### Values of effective electron mass, mean nearest-neighbour distance, band gap and effective hole mass in crystals of space group P1

For 13 crystals of space group P1, we calculated the effective electron mass, mean nearest-neighbour distance, band gap and effective hole mass with PBE, using SIESTA 5.4.2. The results are collected in the table below.

| crystal | electron mass (mₑ) | mean nearest-neighbour distance (Å) | band gap (eV) | hole mass (mₑ) |
|---|---|---|---|---|
| SiGeC2O8 | 1.4 | 1.490 | 4.05 | 4.342 |
| Mg4Hf2SiSnN8 | 0.4 | 1.988 | 2.25 | 2.165 |
| Mg4Zr2SiSnN8 | 0.4 | 1.995 | 2.28 | 2.165 |
| YInSiGeO7 | 0.4 | 1.801 | 2.89 | 1.891 |
| Mg3CdSi2Ge2N8 | 0.3 | 1.888 | 2.26 | 1.208 |
| AlGaIn2SeS5 | 0.1 | 2.486 | 0.33 | 0.695 |
| Li2AsPSe4 | 0.3 | 2.462 | 0.57 | 0.554 |
| Zn4SiGe2SnN8 | 0.2 | 1.906 | 1.58 | 0.496 |
| Mg5ZnHg2Se4S4 | 0.2 | 2.507 | 1.50 | 0.433 |
| Zn3Cd2HgS6 | 0.1 | 2.424 | 1.30 | 0.348 |
| Mg3Zn3Hg2Se4S4 | 0.1 | 2.466 | 1.22 | 0.331 |
| MgZn2HgSe2S2 | 0.1 | 2.458 | 1.10 | 0.301 |
| Zn3CdHg2S6 | 0.1 | 2.426 | 1.04 | 0.297 |

At the top end of the mean nearest-neighbour distance values sits Mg5ZnHg2Se4S4 with 2.507 Å. At the bottom end is SiGeC2O8 with 1.490 Å. As a rule, though not a strict one, the band gap decreases as the mean nearest-neighbour distance increases. The trend does not hold for Mg5ZnHg2Se4S4 and Zn3CdHg2S6. Although the mean nearest-neighbour distance of Mg5ZnHg2Se4S4 is larger (2.507 Å versus 2.426 Å), its band gap (1.50 eV) is larger than that of Zn3CdHg2S6 (1.04 eV).